# Crystals that contain tungsten: minimum optical phonon frequency, volume per atom and longitudinal speed of sound

We calculated the minimum optical phonon frequency, volume per atom and longitudinal speed of sound of 13 crystals that contain tungsten with PBEsol in CP2K, and the results are listed below.

```
crystal  structure  min. optical phonon at Γ (cm⁻¹)  volume per atom (Å³)  longitudinal speed of sound (km/s)
WSiO4        I-4m2                              210                  10.7                                 6.9
TiWC2         Pmm2                              152                  10.4                                 6.9
V2FeW      Heusler                              236                  12.8                                 6.1
HfWN2          P-6                              140                  11.3                                 6.2
AlWSe4        C2/m                               53                  21.1                                 4.1
PtW         P4/nmm                               53                  15.3                                 4.7
WMoN2         P3m1                               94                  11.5                                 6.1
AlWN2         P3m1                              175                  11.0                                 6.5
NbWAsP3         Cm                              140                  15.7                                 6.3
W2SiGe       P-6m2                              143                  15.3                                 5.4
WSnO5           Cc                               93                  12.2                                 4.8
RuWN2         P3m1                               87                  11.2                                 5.9
WB2         P6/mmm                              220                   8.7                                 6.5
```

On the whole, crystals with a larger volume per atom have a lower longitudinal speed of sound, though not every pair follows this. NbWAsP3 goes against this: its volume per atom is larger than that of WSnO5 (15.7 Å³ against 12.2 Å³), yet its longitudinal speed of sound is higher (6.3 km/s against 4.8 km/s).